Listed here are 7 crystals that contain sodium together with their volume per atom and band gap. The values come from PBEsol calculations run in the unnamed code.

| crystal | structure | volume per atom (Å³) | band gap (eV) |
|---|---|---|---|
| Na2AuPdPb2 | F222 | 22.8 | 0.0 |
| Na4Ag5P3 | P-1 | 31.7 | 0.4 |
| NaLaHf2O6 | Imm2 | 13.1 | 4.1 |
| NaCd4P3 | R-3m | 22.1 | 0.0 |
| Na2HfZnO4 | C2/m | 11.5 | 2.9 |
| KNa2CuO2 | I4mm | 16.8 | 1.5 |
| Na4AgAu3Te2Se2 | Fmm2 | 22.8 | 0.0 |

In most cases, a crystal whose band gap is larger has a smaller volume per atom. One exception is Na4Ag5P3. Its band gap of 0.4 eV is larger than the 0.0 eV of NaCd4P3, but its volume per atom, 31.7 Å³, is larger than that of NaCd4P3, 22.1 Å³. On average, the band gap is 2.8 eV for the 3 crystals that contain oxygen, and 0.1 eV for the rest.